Here we have 12 films with (11-20) faces. Their minimum direct gap and electron affinity were computed with PBE, using CP2K 2026.2. The geometries come from an earlier relaxation with r2SCAN.

\begin{tabular}{lrrrr}
\hline
crystal & crystal structure & film & minimum direct gap (eV) & electron affinity (eV) \\
\hline
Ga4SbAsP2(11-20) & R3m & 6.1 Å & 0.357 & 4.72 \\
In2AsP(11-20) & R3m & 6.3 Å & 0.905 & 4.51 \\
HgSe(11-20) & wurtzite & 6.6 Å & 1.177 & 4.41 \\
AlGa2Sb3(11-20) & P3m1 & 8.8 Å & 1.108 & 3.95 \\
SiGe(11-20) & P-6m2 & 11.7 Å, H-capped & 1.662 & 3.42 \\
Si3Ge2Sn(11-20) & P3m1 & 8.1 Å, H-capped & 1.218 & 3.38 \\
LiNbO2(11-20) & P6\_3/mmc & 7.2 Å & 0.415 & 2.62 \\
Si2GeSn(11-20) & P3m1 & 4.1 Å, H-capped & 3.234 & 2.45 \\
LuYO3(11-20) & P3m1 & 3.6 Å & 2.973 & 1.90 \\
Y2ScAlO6(11-20) & P-6m2 & 5.3 Å & 2.981 & 1.84 \\
CsLiS(11-20) & P6\_3/mmc & 8.5 Å & 2.071 & 1.49 \\
LaYO3(11-20) & P-3m1 & 3.8 Å & 2.844 & 1.48 \\
\hline
\end{tabular}

On the whole, a crystal with a larger minimum direct gap usually has a smaller electron affinity. The tendency does not hold for HgSe(11-20) and LiNbO2(11-20). The minimum direct gap is 1.177 eV for HgSe(11-20) and 0.415 eV for LiNbO2(11-20), while the electron affinity is 4.41 eV and 2.62 eV respectively, so the electron affinity of HgSe(11-20) is larger.